**Results for crystals of space group P-6m2 that contain nitrogen: Poisson's ratio, density and Debye temperature**

The table below lists the Poisson's ratio, density and Debye temperature of 12 crystals of space group P-6m2 that contain nitrogen. All values were calculated with PET-MAD-S 1.6 in UPET.

| crystal | Poisson's ratio | density (g/cm³) | elastic Debye temperature (K) |
|---|---|---|---|
| W3Mo2N5 | 0.336 | 13.352 | 456 |
| W2MoN3 | 0.332 | 13.838 | 456 |
| Nb3VC2N2 | 0.328 | 6.448 | 527 |
| V2W3N5 | 0.276 | 12.592 | 567 |
| Zr2Mo3N5 | 0.275 | 8.182 | 597 |
| HfNbCN | 0.272 | 9.157 | 465 |
| WMo2N3 | 0.261 | 11.430 | 596 |
| TaW2CN2 | 0.255 | 15.527 | 500 |
| TaNbN2 | 0.214 | 11.787 | 590 |
| V2SiS2N2 | 0.213 | 4.589 | 804 |
| ZrHfNb2N4 | 0.202 | 9.492 | 637 |
| Ta2VN3 | 0.188 | 12.434 | 660 |

The Debye temperature and the Poisson's ratio vary largely in opposite directions: a higher Debye temperature usually coincides with a lower Poisson's ratio. A counterexample is provided by Zr2Mo3N5 and TaW2CN2. With a Debye temperature of 597 K, Zr2Mo3N5 exceeds the 500 K of TaW2CN2 in this respect, yet its Poisson's ratio is higher: 0.275, as opposed to 0.255 for TaW2CN2. Taken as a group, the 3 crystals that contain tantalum reach a mean Poisson's ratio of 0.219. The mean for the rest of the table is 0.277.